Table of computed gap between filled and empty levels and maximum atomic spin moment for point defects in crystals that contain sulfur

This table gives calculated values of the gap between filled and empty levels and maximum atomic spin moment for 7 point defects in crystals that contain sulfur. The calculations used r2SCAN and were carried out in VASP. The crystal structures used in these calculations had previously been relaxed with PBE+D3(BJ).

| crystal | crystal structure | defect | gap between filled and empty levels (eV) | max. spin moment of an atom (μB) |
|---|---|---|---|---|
| WSeS | C2/m | Bi-doped, cell of 24 atoms | 0.000 | 0.2 |
| ZrSnS4 | P2/m | 6.25% P | 0.313 | 0.3 |
| SbSI | Pnma | Te-doped, cell of 24 atoms | 0.269 | 0.4 |
| NbSeSBr2 | C2/m | Sb-doped, cell of 30 atoms | 0.536 | 0.4 |
| PtSn2S6 | P-3m1 | N-doped, cell of 36 atoms | 0.812 | 0.6 |
| VSn4Se5S5 | Cm | 10% Cl | 0.291 | 1.7 |
| MoS2 | P6_3/mmc | Fe-doped, cell of 24 atoms | 0.066 | 2.3 |

The maximum atomic spin moment does not follow the gap between filled and empty levels in any recognizable way across the crystals listed. The gap between filled and empty levels ranges from 0.000 eV for Bi-doped WSeS to 0.812 eV for N-doped PtSn2S6. The 3 crystals that contain tin have a mean gap between filled and empty levels of 0.472 eV, while the remaining crystals have a mean of 0.218 eV.